**Computed densities of crystals of space group R-3c**

Values of densities were calculated for 10 crystals of space group R-3c using PBE in the unnamed code and are tabulated here. The mean atomic mass is not a calculated result but follows directly from the formula.

```
crystal,mean atomic mass (u),density (g/cm³)
K3Cl2,38,1.51
Bi2F3,95,7.78
Tl3As2,153,8.09
Sc3H2,27,3.11
Ga2As3,73,5.27
P,31,2.79
Be3P,15,2.04
MgGeSe3,67,4.73
TaBiS3,97,7.65
Sb3As2,103,5.53
```

- Across the table, Tl3As2 is at the top end of the density range with 8.09 g/cm³, and K3Cl2 is at the bottom end with 1.51 g/cm³.
- Crystals with a higher mean atomic mass tend to have a higher density as well, though not without exception.
- K3Cl2 is an exception to this: its mean atomic mass is higher than that of Sc3H2 (38 u against 27 u), yet its density is lower (1.51 g/cm³ against 3.11 g/cm³).
- Although the atoms of K3Cl2 are heavier on average than those of Sc3H2, they take up more room, at 41.29 Å³ against 14.61 Å³. This is why K3Cl2 has the lower density.